Data set: densities of states near the Fermi level of crystals that contain tin

The table below gives calculated densities of states near the Fermi level for 11 crystals that contain tin, obtained with SCAN as implemented in VASP. All structures were relaxed with PBE in an earlier step, and were not relaxed again for these calculations. Unlike the other columns, the mean atomic mass comes straight from the composition and involves no calculation of the crystal.

| crystal | structure | mean atomic mass (u) | DOS within 0.2 eV of the Fermi level (states/eV per atom) |
|---|---|---|---|
| Mn6AlSn | P-6m2 | 59 | 0.668 |
| Ni2CuSn | Heusler | 75 | 0.544 |
| BaIn4Sn3 | P4/mmm | 119 | 0.540 |
| Ni3Cu3Sn2 | Pmm2 | 76 | 0.524 |
| In2AuSn | P3m1 | 136 | 0.454 |
| Si2Sn | I4/mmm | 58 | 0.443 |
| CuSn4 | Ccce | 108 | 0.432 |
| InNi2Sn | Heusler | 88 | 0.322 |
| LiAgSnSb2 | P-4m2 | 95 | 0.172 |
| Si4Ge3Sn3 | Imm2 | 69 | 0.062 |
| Si2GeSn | P3m1 | 62 | 0.016 |

Across the set, density of states near the Fermi level ranges from 0.016 states/eV per atom for Si2GeSn to 0.668 states/eV per atom for Mn6AlSn. The mean atomic mass of a crystal here gives little indication of its density of states near the Fermi level. Averaged over the 3 entries that contain silicon, the density of states near the Fermi level is 0.174 states/eV per atom, compared with 0.457 states/eV per atom for the rest.